This table holds calculated values of the maximum atomic spin moment, work function and surface energy for 8 films that contain aluminium, obtained with PBEsol in VASP.

```
crystal          crystal structure    film  max. spin moment of an atom (μB)  work function (eV)  surface energy (J/m²)
Al6CoNiRu4(010)               Cmmm   6.2 Å                             0.000                 4.9                   2.46
AlCoCuW(110)                  P4mm   7.9 Å                             0.829                 4.6                   2.40
VAlCo2(110)                Heusler   8.0 Å                             0.351                 4.8                   2.40
AlCo2Ir(010)                  Immm   4.1 Å                             1.489                 4.9                   2.18
AlCo3(111)              Cu3Au type   6.1 Å                             1.462                 4.9                   2.11
AlCoRu(001)                   Cmcm   4.2 Å                             1.561                 4.8                   2.08
AlGaFe3(10-11)                R-3m  16.7 Å                             2.181                 4.4                   2.06
MnAlGe(100)                 P4/nmm   3.8 Å                             2.863                 4.5                   1.64
```

The surface energy and the maximum atomic spin moment largely run against each other: a higher surface energy usually comes with a smaller maximum atomic spin moment. AlCo2Ir(010) and AlCo3(111) go against this tendency: AlCo2Ir(010) has the higher surface energy (2.18 J/m² against 2.11 J/m²), yet its maximum atomic spin moment is larger (1.489 μB against 1.462 μB). The maximum atomic spin moment is largest for MnAlGe(100), at 2.863 μB, and smallest for Al6CoNiRu4(010), at 0.000 μB.